Calculations with PBE in the unnamed code provide the volume per atom and density of 9 crystals that contain boron, which are set out in the table below. It should be kept in mind that the mean atomic mass is determined by the formula and is not an outcome of the calculations.

| crystal | structure | mean atomic mass (u) | volume per atom (Å³) | density (g/cm³) |
|---|---|---|---|---|
| SiBN2 | P-3m1 | 17 | 7.5 | 3.7 |
| SiBN2 | Pna2_1 | 17 | 10.0 | 2.8 |
| Mg3TiB4 | Im-3m | 21 | 11.5 | 3.0 |
| TiB2 | P6/mmm | 23 | 8.6 | 4.5 |
| WB5 | P6/mmm | 40 | 8.1 | 8.2 |
| InFe2B | P4/mmm | 59 | 14.6 | 6.8 |
| Zr2B | P6/mmm | 64 | 17.1 | 6.3 |
| AlBSb2 | P-4m2 | 70 | 24.0 | 4.9 |
| Hf2B3 | P6/mmm | 78 | 16.7 | 7.7 |

Of all the crystals listed, WB5 shows the highest density (8.2 g/cm³), while the lowest density belongs to SiBN2 (Pna2_1) (2.8 g/cm³). In most cases, a crystal whose mean atomic mass is higher than that of another also has the higher density of the two, though some pairs depart from this pattern. An exception can be seen in AlBSb2 compared with WB5, since AlBSb2 has a higher mean atomic mass (70 u as opposed to 40 u) but a lower density (4.9 g/cm³ as opposed to 8.2 g/cm³). The atoms of AlBSb2 are heavier than those of WB5, yet AlBSb2 is the less dense of the two. The explanation lies in the volume per atom, which amounts to 24.0 Å³ in AlBSb2 as against 8.1 Å³ in WB5.